Crystals that contain titanium, with computed maximum atomic spin moments

For 13 crystals that contain titanium, the maximum atomic spin moments were calculated with r2SCAN, using VASP, and the results are collected in the following table. Before the values were computed, the structures were relaxed with PBEsol. The mean atomic mass is not a result of the calculations but follows directly from the chemical formula.

\begin{tabular}{lrrr}
\hline
crystal & structure & mean atomic mass (u) & max. spin moment of an atom (μB) \\
\hline
HfTiCu3 & P2\_1/m & 83.40 & 0.4 \\
TiMnCo4Pb2 & P4/nmm & 94.12 & 3.6 \\
TiCrN2 & P-3m1 & 31.97 & 2.8 \\
TiP & P6\_3/mmc & 39.42 & 0.4 \\
TiCo6SiGe5 & P6mm & 60.98 & 1.1 \\
TiMnO3 & R3c & 30.16 & 4.4 \\
TiVO4 & I-4m2 & 27.13 & 1.0 \\
Ba2TiMnO6 & Fm-3m & 47.35 & 2.7 \\
Sr2TiMnO6 & Fm-3m & 37.40 & 2.7 \\
Ca2TiMnO6 & Fm-3m & 27.90 & 2.7 \\
Ti2CrN3 & C2/c & 31.63 & 2.5 \\
NaTiV2O6 & Cm & 26.87 & 1.5 \\
Ti2MnFeO6 & R3 & 30.25 & 4.4 \\
\hline
\end{tabular}

A mean maximum atomic spin moment of 3.4 μB is obtained for the 6 crystals that contain manganese, and one of 1.4 μB for the rest. The maximum atomic spin moment and the mean atomic mass appear to vary independently of each other in this set.

It should be kept in mind that such calculations cannot establish whether every crystal listed can be made. Some are known only on paper.